## Density of states near the Fermi level and work function of single layers

The following table gives calculated values of density of states near the Fermi level and work function for 11 single layers. All calculations used LDA and were run in GPAW 26.7.0. All structures had been relaxed with rev-vdW-DF2 before these calculations were made.

| crystal | DOS within 0.2 eV of the Fermi level (states/eV per atom) | work function (eV) |
|---|---|---|
| NbBiCl | 0.56 | 4.1 |
| HfTaTe4 | 0.55 | 4.6 |
| ReMoSe4 | 0.43 | 4.6 |
| VGe2As | 0.42 | 4.7 |
| CoTe2 | 0.65 | 5.1 |
| PtTeSe | 0.40 | 5.2 |
| TiMoTe4 | 0.67 | 5.3 |
| TaSnSe4 | 0.45 | 5.6 |
| PdBr2 | 2.06 | 5.7 |
| NbS2 | 0.91 | 6.3 |
| TaMoO4 | 0.30 | 7.9 |

Plotting the work function against the density of states near the Fermi level for these entries gives no recognizable trend. Of all entries, PdBr2 has the highest density of states near the Fermi level (2.06 states/eV per atom) and TaMoO4 the lowest (0.30 states/eV per atom).